What follows are 7 films that contain carbon with their surface energy and work function. Every value comes from our own PBEsol calculations in Quantum ESPRESSO 7.5.

```
crystal	crystal structure	film	surface energy (J/m²)	work function (eV)
Si2Ge2SnC(100)	Imm2	7.2 Å	0.838	4.771
MoC(10-10)	NiAs type	7.5 Å	2.518	4.662
HfC(001)	rock salt	6.9 Å	1.998	3.943
Ga2InTl3C3(10-10)	P-62m	16.0 Å	1.049	3.765
Ti4HgPbC2(11-20)	P-6m2	6.3 Å	2.183	3.674
ZrNbCN(11-20)	P3m1	4.7 Å	3.195	3.638
Hf2CN(11-20)	R-3m	4.8 Å	3.668	3.603
```

No crystal in the table has a work function above that of Si2Ge2SnC(100) (4.771 eV) or below that of Hf2CN(11-20) (3.603 eV). On the whole, the work function goes down as the surface energy goes up. Expect some exceptions. An exception to watch for is MoC(10-10). Its surface energy of 2.518 J/m² is above the 1.049 J/m² of Ga2InTl3C3(10-10), and still its work function (4.662 eV) is larger than that of Ga2InTl3C3(10-10) (3.765 eV).